## Calculated volume per atom, band gap and density for crystals of two elements

The table below lists the volume per atom, band gap and density of 7 crystals of two elements, calculated with PBE+D3(BJ) in VASP 6.6.1. The mean atomic mass column was taken from the formula, not from the calculations.

```
crystal     structure  volume per atom (Å³)  mean atomic mass (u)  band gap (eV)  density (g/cm³)
AlN          P6_3/mmc                  9.71                 20.49            3.5              3.5
ZnO          wurtzite                 12.12                 40.69            0.8              5.6
Sb2S3            Pnma                 23.41                 67.94            1.2              4.8
TlPt           P6/mmm                 23.47                199.73            0.0             14.1
Mg2Sn    antifluorite                 25.14                 55.77            0.0              3.7
PbS            P6_3mc                 26.54                119.63            0.2              7.5
KBr         rock salt                 35.58                 59.50            4.5              2.8
```

A larger band gap mostly went together with a lower density. ZnO and Mg2Sn went against this trend. ZnO had the larger band gap of the two (0.8 eV against 0.0 eV), yet its density was higher: 5.6 g/cm³ against 3.7 g/cm³.